For 9 crystals that contain strontium, the effective electron masses were calculated with mBJ. The calculations were done in VASP. The table shows the results. The atomic positions and cells were relaxed with r2SCAN beforehand. The mean atomic mass follows from the formula alone. No calculation was needed for it.

```
crystal      structure  mean atomic mass (u)  electron mass (mₑ)
Sr2ZrSnO6         I4/m                  48.1                0.53
Sr2TiSnO6        Fm-3m                  43.8                0.49
SrCa2Te3         P-3m1                  91.8                0.41
Sr2TiPbO6         Amm2                  52.6                0.47
BaSr2Zr3O9      P4/mmm                  48.7                0.60
Sr2ZrSnO6       P4/mmm                  48.1                0.37
Ba3SrTaNbO9       P3m1                  61.2                1.22
Sr3ZrTi2O9        Cmmm                  39.6                0.85
SrCaPt2O6        P-6m2                  61.4                1.28
```

I could not find a clear trend between the effective electron mass and the mean atomic mass in this table.